For 7 crystals that contain tantalum, the formation energy, density and mean nearest-neighbour distance were calculated with vdW-DF-C09 using SIESTA 5.4.2, and the results are given in the table. No calculation is required for the mean atomic mass, which is determined by the formula.

| crystal | structure | formation energy (eV/atom) | density (g/cm³) | mean atomic mass (u) | mean nearest-neighbour distance (Å) |
|---|---|---|---|---|---|
| TaSe4 | P4/mcc | -0.5286 | 7.4 | 99.4 | 2.62 |
| Sr2HfTaO6 | C2/m | -3.4734 | 7.9 | 63.1 | 2.13 |
| TaVSe5 | P-1 | -0.5146 | 6.9 | 89.5 | 2.45 |
| TaTe4 | P4/mcc | -0.2191 | 8.0 | 138.3 | 2.90 |
| Ta3Sn | Pm-3n | -0.0326 | 15.0 | 165.4 | 2.72 |
| Ta3VS10 | Pm | -0.7907 | 4.2 | 65.3 | 2.23 |
| KTaO3 | R3m | -2.9740 | 7.0 | 53.6 | 2.16 |

Crystals with a higher mean atomic mass tend to have a larger mean nearest-neighbour distance as well. An exception to this tendency is provided by Sr2HfTaO6 and KTaO3: Sr2HfTaO6 has the higher mean atomic mass of the two (63.1 u against 53.6 u), yet its mean nearest-neighbour distance (2.13 Å) is smaller than that of KTaO3 (2.16 Å). The mean nearest-neighbour distance is largest for TaTe4 (2.90 Å) and smallest for Sr2HfTaO6 (2.13 Å).